I used CP2K with PBE to calculate the mean nearest-neighbour distance, density and effective hole mass for 9 crystals of space group C2/c. The table gives the values I obtained. These results do not show that each crystal can be made. Some of them exist only on paper.

\begin{tabular}{lrrr}
\hline
crystal & mean nearest-neighbour distance (Å) & density (g/cm³) & hole mass (mₑ) \\
\hline
AlCuSi2O6 & 1.67 & 2.86 & 5.630 \\
ScCuSi2O6 & 1.69 & 3.01 & 3.040 \\
MgSiO3 & 1.71 & 2.96 & 3.695 \\
AlTlH4 & 1.84 & 5.44 & 0.463 \\
AlCuW2O8 & 1.88 & 7.56 & 2.928 \\
LuTaO4 & 1.95 & 9.62 & 1.871 \\
LaTaO4 & 1.98 & 7.54 & 2.079 \\
BaCuAgO2 & 2.06 & 6.10 & 0.876 \\
AuSbS2 & 2.40 & 5.32 & 1.202 \\
\hline
\end{tabular}

Of all the crystals in the table, AuSbS2 has the largest mean nearest-neighbour distance (2.40 Å) and AlCuSi2O6 the smallest (1.67 Å). When I compared the mean nearest-neighbour distance with the effective hole mass, a larger mean nearest-neighbour distance was most of the time linked to a smaller effective hole mass. For LaTaO4 and AlTlH4, the relation is reversed. The mean nearest-neighbour distance of LaTaO4 is larger (1.98 Å against 1.84 Å), but its effective hole mass is larger (2.079 mₑ against 0.463 mₑ). The mean nearest-neighbour distance is almost equal for AlCuSi2O6 (1.67 Å) and ScCuSi2O6 (1.69 Å). Their effective hole mass, however, differs clearly: 5.630 mₑ for AlCuSi2O6 and 3.040 mₑ for ScCuSi2O6.